For each of 7 crystals of space group P-43m that contain selenium, the band gap, lattice parameter a and bulk modulus were calculated with LDA, using GPAW, and are entered in the table.

| crystal | band gap (eV) | a (Å) | bulk modulus (GPa) |
|---|---|---|---|
| Mg4TeSe3 | 2.029 | 5.9916 | 47.7 |
| Hg4Se3S | 0.000 | 6.0092 | 59.9 |
| ZnHg3Se4 | 0.000 | 5.9391 | 61.1 |
| Hg4SeS3 | 0.000 | 5.8853 | 64.5 |
| Zn3HgSe4 | 0.608 | 5.6824 | 68.6 |
| Cu3AsSe4 | 0.000 | 5.4712 | 79.6 |
| Cu3PSe4 | 0.000 | 5.3952 | 81.0 |

- The largest lattice parameter a in the table is that of Hg4Se3S (6.0092 Å), the smallest that of Cu3PSe4 (5.3952 Å).
- There is a general tendency here for a larger lattice parameter a to go with a lower bulk modulus.
- The trend fails for Hg4Se3S and Mg4TeSe3. Although the lattice parameter a of Hg4Se3S is larger (6.0092 Å, against 5.9916 Å), its bulk modulus is higher, at 59.9 GPa against 47.7 GPa.
- Averaged over the 4 crystals that contain mercury, the lattice parameter a is 5.8790 Å. The remaining crystals average 5.6193 Å.